Here we give the density of states near the Fermi level and work function of 13 films with (100) faces that contain tungsten. The values come from r2SCAN calculations in VASP. The atomic positions and cells had been relaxed with PBE before these runs.

| crystal | crystal structure | film | DOS within 0.2 eV of the Fermi level (states/eV per atom) | work function (eV) |
|---|---|---|---|---|
| VWN2(100) | Imm2 | 8.5 Å | 0.38 | 4.608 |
| NbW2(100) | Fmmm | 4.8 Å | 1.27 | 3.891 |
| W3Mo2(100) | C2/m | 19.5 Å | 0.63 | 4.357 |
| WMoN2(100) | Imm2 | 7.2 Å | 0.57 | 4.488 |
| TaW(100) | Cmmm | 4.9 Å | 1.23 | 3.679 |
| HfW(100) | Cmmm | 8.3 Å | 1.12 | 3.631 |
| Nb3W3S2O10(100) | – | 11 Å, S at the surface | 0.50 | 5.037 |
| WMo6(100) | C2/m | 9.0 Å | 0.74 | 3.980 |
| W3Si4Ge2(100) | Fmm2 | 9.2 Å | 0.50 | 4.408 |
| NbWO4(100) | Cmmm | 14.1 Å | 0.52 | 4.765 |
| W2Mo(100) | C2/m | 9.5 Å | 0.97 | 3.997 |
| TiW2(100) | C2/m | 7.8 Å | 1.06 | 3.704 |
| RuWN(100) | P4/nmm | 4.2 Å | 0.67 | 4.638 |

The work function and the density of states near the Fermi level tend to move in opposite ways. A larger work function usually comes with a lower density of states near the Fermi level. Compare RuWN(100) and W3Si4Ge2(100): work function 4.638 eV and 4.408 eV, density of states near the Fermi level 0.67 states/eV per atom and 0.50 states/eV per atom. Here the crystal with the larger work function has the higher density of states near the Fermi level, against the trend. Split the table in two. The 3 crystals that contain nitrogen have a mean density of states near the Fermi level of 0.54 states/eV per atom. The remaining ones average 0.85 states/eV per atom.